Crystals of three elements: density, density of states near the Fermi level, net spin moment per atom and degree of spin polarisation near the Fermi level

The table lists 6 crystals of three elements. For each one it gives the density, density of states near the Fermi level, net spin moment per atom and degree of spin polarisation near the Fermi level. All values were calculated with PBE in GPAW.

```
crystal	density (g/cm³)	DOS within 0.2 eV of the Fermi level (states/eV per atom)	net moment per atom (μB)	degree of spin polarisation (%)
Al3Co2Cu3 (P-6m2)	6.095	0.68	0.03	5.8
TiFeSn (half-Heusler)	6.713	0.98	0.51	6.7
Zr2FeB2 (P4/mbm)	6.817	0.36	0.06	0.7
MnCoSb (half-Heusler)	7.943	0.59	1.00	89.8
Fe2BiP (P-6m2)	9.279	1.23	0.53	66.7
TiTaCo6 (P4/mmm)	10.114	1.12	0.54	60.4
```

Of all crystals in the table, TiTaCo6 has the highest density (10.114 g/cm³). Al3Co2Cu3 has the lowest density (6.095 g/cm³). Crystals with a higher density tend to have a larger net spin moment per atom as well. The trend is not strict. For Zr2FeB2 the density is 6.817 g/cm³, for TiFeSn it is 6.713 g/cm³. So Zr2FeB2 has the higher density. But the net spin moment per atom of Zr2FeB2 (0.06 μB) is smaller than that of TiFeSn (0.51 μB). TiFeSn and Zr2FeB2 have almost the same density, 6.713 g/cm³ and 6.817 g/cm³. Their net spin moment per atom differs clearly: 0.51 μB for TiFeSn, 0.06 μB for Zr2FeB2.

Compared with measurements, PBE usually overestimates volumes slightly. Densities are therefore slightly underestimated.